# Notes on change in volume per atom and distance to the site's neighbours of point defects in crystals that contain phosphorus

I used MACE 0.3.16 with MACE-MPA-0 to calculate the change in volume per atom and distance to the site's neighbours of the 16 point defects in crystals that contain phosphorus in this table.

| crystal | crystal structure | defect | change in volume (%) | mean distance to neighbours (Å) |
|---|---|---|---|---|
| CoP3 | Im-3 | 25% Zn | 5.748 | 2.4682 |
| KPH2O4 | Fdd2 | As-doped, cell of 32 atoms | 2.885 | 1.7284 |
| GaBP2 | R3m | In-doped, cell of 28 atoms | 2.124 | 2.4502 |
| GaIn3P4 | Amm2 | 12.5% Se | 1.549 | 2.7126 |
| TaNbP2 | Pmm2 | 12.5% Hf | 0.856 | 2.5569 |
| Hf2PN | R-3m | 25% C | 0.516 | 2.2799 |
| TaWMo2P4 | Amm2 | 25% S | 0.189 | 2.4909 |
| AlTlAsP | Pmm2 | S-doped, cell of 32 atoms | 0.129 | 2.6211 |
| B7P2N5 | R3m | 25% Si | 0.007 | 2.0851 |
| ZrCoP2 | P4/nmm | 12.5% Hf | −0.273 | 2.7792 |
| Al3SbAsP | P3m1 | 3.7% Si | −0.421 | 2.4962 |
| Y3ZnTlP4 | P-43m | Pb-doped, cell of 36 atoms | −0.897 | 2.9089 |
| YP | rock salt | 6.25% Zr | −1.280 | 2.7393 |
| AlGaPN | R3m | 25% Mg | −1.398 | 2.0034 |
| AlP | zinc blende | B-doped, cell of 54 atoms | −1.633 | 2.1054 |
| CdGeP2 | I-42d | Co-doped, cell of 32 atoms | −2.030 | 2.1745 |

- The change in volume per atom ranges from −2.030 % for Co-doped CdGeP2 to 5.748 % for CoP3 with 25% Zn.
- In this set, knowing the distance to the site's neighbours of a crystal tells me little about its change in volume per atom.
- The distance to the site's neighbours is almost equal for CoP3 with 25% Zn and TaWMo2P4 with 25% S, 2.4682 Å against 2.4909 Å, yet the change in volume per atom differs clearly, 5.748 % against 0.189 %.